# Selected crystals of space group P4/mmm and their calculated net spin moments per atom

Calculations with PBEsol in SIESTA 5.4.2 provided the net spin moments per atom of the 11 crystals of space group P4/mmm collected in the following table. The crystal structures used in these calculations had previously been relaxed with PBE. The column for mean atomic mass is derived from the composition of each crystal rather than from the calculations. It should be recognized that such calculations cannot determine whether every crystal listed can actually be prepared. Several are known only from theory.

<table>
<tr><th>crystal</th><th>mean atomic mass (u)</th><th>net moment per atom (μB)</th></tr>
<tr><td>MnNi9Pt2</td><td>81</td><td>0.822</td></tr>
<tr><td>SrRuO3</td><td>47</td><td>0.000</td></tr>
<tr><td>LaYV2O6</td><td>43</td><td>0.237</td></tr>
<tr><td>MnZn3</td><td>63</td><td>0.000</td></tr>
<tr><td>TiNbPb2O6</td><td>65</td><td>0.000</td></tr>
<tr><td>Mn2Ni9Pt</td><td>69</td><td>1.046</td></tr>
<tr><td>Co6WMo</td><td>79</td><td>0.161</td></tr>
<tr><td>Sr2HfMnO6</td><td>50</td><td>0.302</td></tr>
<tr><td>MnPt</td><td>125</td><td>0.000</td></tr>
<tr><td>La3Al2RuO9</td><td>48</td><td>0.018</td></tr>
<tr><td>NaNb2FeO6</td><td>36</td><td>0.330</td></tr>
</table>

On average, the net spin moment per atom is 0.623 μB for the 3 crystals that contain platinum and 0.131 μB for the others. The values given here reveal no systematic dependence of the mean atomic mass on the net spin moment per atom.